## Formation energy, lattice parameter a and density across crystals of the CsCl type

This entry collects formation energy, lattice parameter a and density of 7 crystals of the CsCl type. We calculated everything with PW91, using GPAW. The column for mean atomic mass is just taken from the formula, no calculation involved.

```
crystal	formation energy (eV/atom)	a (Å)	mean atomic mass (u)	density (g/cm³)
CoPt	0.10	3.0184	127.0	15.34
FeCo	-0.06	2.8485	57.4	8.25
TiZn	-0.19	3.1400	56.6	6.07
TlI	-0.73	4.2619	165.6	7.11
KI	-1.57	4.3313	83.0	3.39
RbI	-1.61	4.4786	106.2	3.93
CsI	-1.68	4.6564	129.9	4.27
```

In most cases the crystal with the higher formation energy has the smaller lattice parameter a. Not every pair follows it. For CoPt the formation energy is 0.10 eV/atom and for FeCo it is -0.06 eV/atom, but the lattice parameter a of CoPt (3.0184 Å) is larger than that of FeCo (2.8485 Å). CsI comes out with the largest lattice parameter a, 4.6564 Å. The smallest lattice parameter a belongs to FeCo, at 2.8485 Å.